## Antimony-doped crystals and their change in volume per atom and distance to the site's neighbours

For 11 antimony-doped crystals, we compute the change in volume per atom and distance to the site's neighbours with PBE, using GPAW 26.7.0, and collect the results in the table below.

```
crystal   crystal structure                      defect  change in volume (%)  mean distance to neighbours (Å)
Si5GeN8                 I-4  Sb-doped, cell of 28 atoms                 4.843                           2.1148
MgCd2Te3               P3m1  Sb-doped, cell of 24 atoms                -0.209                           2.8079
Si6GeSn               P-42m  Sb-doped, cell of 32 atoms                 1.102                           2.6209
CdSnF6                  R-3  Sb-doped, cell of 32 atoms                 2.202                           2.0373
PbSe              rock salt  Sb-doped, cell of 32 atoms                -0.464                           2.9962
SiGe3                    Cm  Sb-doped, cell of 32 atoms                 2.100                           2.6415
Te5Se                    P2  Sb-doped, cell of 24 atoms                -0.899                           2.9179
SiC                  P6_3mc  Sb-doped, cell of 48 atoms                 1.815                           2.0673
GaAs            zinc blende  Sb-doped, cell of 32 atoms                 1.445                           2.6314
SiSn                   P3m1  Sb-doped, cell of 24 atoms                 0.434                           2.6636
BAs             zinc blende  Sb-doped, cell of 32 atoms                 1.797                           2.2183
```

Of all the crystals here, Sb-doped PbSe shows the largest distance to the site's neighbours, at 2.9962 Å, while Sb-doped CdSnF6 shows the smallest distance to the site's neighbours, at 2.0373 Å. As a rule, the table shows a smaller change in volume per atom for crystals whose distance to the site's neighbours is larger. The trend breaks for Sb-doped SiGe3 and Sb-doped Si6GeSn. Although the distance to the site's neighbours of Sb-doped SiGe3 is larger (2.6415 Å, compared with 2.6209 Å for Sb-doped Si6GeSn), the change in volume per atom of Sb-doped SiGe3 is larger (2.100 %, compared with 1.102 %).